### Crystals that contain gallium: electron–phonon coupling constant and elastic constant C11

This table gives calculated electron–phonon coupling constant and elastic constant C11 for 10 crystals that contain gallium. The calculations used PBEsol and were run in the unnamed plane-wave code.

| crystal | electron–phonon coupling λ | C11 (GPa) |
|---|---|---|
| GaCu7 (Fm-3m) | 0.2 | 204 |
| GaNiCu (P3m1) | 0.3 | 200 |
| Sc3Al3Ga2Ru (P-62m) | 0.3 | 181 |
| V2GaC (R-3m) | 0.3 | 348 |
| YTiGa (P4/nmm) | 0.5 | 116 |
| GaNi (CsCl type) | 0.5 | 198 |
| LaGa3Pt (I4mm) | 0.5 | 140 |
| GaCuAg (P3m1) | 0.5 | 151 |
| SrGa3Pt (I4mm) | 0.5 | 119 |
| BaGa3Pt (I4mm) | 0.6 | 111 |

The highest elastic constant C11 belongs to V2GaC (348 GPa), the lowest elastic constant C11 to BaGa3Pt (111 GPa). The elastic constant C11 mostly goes down as the electron–phonon coupling constant goes up.

V2GaC and GaCu7 go against this. V2GaC has the larger electron–phonon coupling constant (0.3 against 0.2), yet its elastic constant C11 is higher (348 GPa against 204 GPa). The mean elastic constant C11 is 123 GPa among the 3 crystals that contain platinum and 200 GPa among the others.